**Lattice parameter c and mean nearest-neighbour distance of crystals of space group Amm2 that contain arsenic**

The table gives lattice parameter c and mean nearest-neighbour distance for 9 crystals of space group Amm2 that contain arsenic, calculated with PBEsol in SIESTA.

| crystal | c (Å) | mean nearest-neighbour distance (Å) |
|---|---|---|
| GaIn3AsN3 | 10.4150 | 2.140 |
| Ga4As2PN | 10.7248 | 2.211 |
| Al2In4B2Sb3As5 | 11.9977 | 2.389 |
| Au2PbAsP | 11.7052 | 2.453 |
| Al2In4B2Sb7As | 12.4028 | 2.486 |
| Ga4SbAs3 | 11.6509 | 2.496 |
| Al4SbAs3 | 11.6646 | 2.501 |
| GaIn3Sb3As | 12.7046 | 2.666 |
| In4SbAs3 | 12.4724 | 2.676 |

The largest lattice parameter c is that of GaIn3Sb3As, at 12.7046 Å, and the smallest is that of GaIn3AsN3, at 10.4150 Å. Crystals with a larger lattice parameter c mostly have a larger mean nearest-neighbour distance as well. The tendency fails for Al2In4B2Sb3As5 and Ga4SbAs3: lattice parameter c 11.9977 Å against 11.6509 Å, mean nearest-neighbour distance 2.389 Å against 2.496 Å. The crystal with the larger lattice parameter c, Al2In4B2Sb3As5, has the smaller mean nearest-neighbour distance. Al2In4B2Sb7As and Al4SbAs3 are also an exception: Al2In4B2Sb7As has the larger lattice parameter c (12.4028 Å against 11.6646 Å), yet its mean nearest-neighbour distance is smaller (2.486 Å against 2.501 Å).